### Status of the mean nearest-neighbour distance, density of states near the Fermi level, lattice parameter b and formation energy calculations for crystals of space group P2/m that contain sulfur

The table below lists the mean nearest-neighbour distance, density of states near the Fermi level, lattice parameter b and formation energy I have calculated so far for 12 crystals of space group P2/m that contain sulfur, using PBE+D3(BJ) in the unnamed plane-wave code.

| crystal | mean nearest-neighbour distance (Å) | DOS within 0.2 eV of the Fermi level (states/eV per atom) | b (Å) | formation energy (eV/atom) |
|---|---|---|---|---|
| PtMoS4 | 2.4045 | 0.6 | 3.38 | −0.44 |
| NbSnS4 | 2.4939 | 0.4 | 3.51 | −0.77 |
| TiSnS4 | 2.4669 | 0.2 | 3.52 | −0.91 |
| ZrVS4 | 2.4140 | 0.5 | 3.42 | −1.25 |
| TaPtS4 | 2.4269 | 0.6 | 3.50 | −0.68 |
| HfVS4 | 2.4121 | 0.5 | 3.41 | −1.26 |
| TaSnS4 | 2.4871 | 0.4 | 3.51 | −0.80 |
| PtWS4 | 2.4019 | 0.5 | 3.39 | −0.41 |
| NbSbS4 | 2.4931 | 0.2 | 3.55 | −0.71 |
| VSnS4 | 2.4072 | 0.4 | 3.44 | −0.66 |
| VPtS4 | 2.3730 | 0.4 | 3.41 | −0.61 |
| NbPtS4 | 2.4246 | 0.6 | 3.50 | −0.65 |

Broadly, a crystal with a larger lattice parameter b also has a larger mean nearest-neighbour distance in these results. The trend does not hold for VPtS4 and PtMoS4. Although the lattice parameter b of VPtS4 is larger (3.41 Å compared with 3.38 Å), its mean nearest-neighbour distance of 2.3730 Å is smaller than the 2.4045 Å of PtMoS4. I find the largest lattice parameter b for NbSbS4, at 3.55 Å, and the smallest lattice parameter b for PtMoS4, at 3.38 Å. Averaged over the 3 crystals that contain niobium, the lattice parameter b is 3.52 Å. For the rest it is 3.44 Å.